**Gap between filled and empty levels and maximum atomic spin moment of point defects in crystals that contain silicon**

For 9 point defects in crystals that contain silicon, gap between filled and empty levels and maximum atomic spin moment were calculated with PBE+D3(BJ) using CP2K and are tabulated below. Structures were relaxed beforehand with PBEsol.

| crystal | crystal structure | defect | gap between filled and empty levels (eV) | max. spin moment of an atom (μB) |
|---|---|---|---|---|
| Cs2SiAs2 | Ibam | 25% Sn | 0.00 | 0.663 |
| Si4SeN4O | Cm | N vacancy (site 2 of 2), cell of 29 atoms | 0.03 | 0.379 |
| Si5GeN8 | Pm | O-doped, cell of 28 atoms | 0.10 | 0.385 |
| BaSi6N8 | Imm2 | 12.5% C | 0.46 | 0.777 |
| Si3N4 | P31c | Se-doped, cell of 28 atoms | 0.62 | 0.570 |
| Mg2SiO4 | P-3m1 | 6.25% N | 0.80 | 0.849 |
| MgZnSiO4 | Imma | Cu-doped, cell of 28 atoms | 1.03 | 0.734 |
| SiGeO4 | Pc | Si vacancy, cell of 23 atoms | 1.31 | 0.971 |
| SiO2 | P3_121 | H-doped, cell of 27 atoms | 1.67 | 0.751 |

A larger maximum atomic spin moment tends to go with a larger gap between filled and empty levels, with some exceptions. Cs2SiAs2 with 25% Sn is an exception: its maximum atomic spin moment is larger than that of O-doped Si5GeN8 (0.663 μB against 0.385 μB), yet its gap between filled and empty levels is smaller (0.00 eV against 0.10 eV). The mean gap between filled and empty levels is 0.97 eV among the 5 crystals that contain oxygen and 0.29 eV among the others. H-doped SiO2 has the largest gap between filled and empty levels (1.67 eV), Cs2SiAs2 with 25% Sn the smallest gap between filled and empty levels (0.00 eV).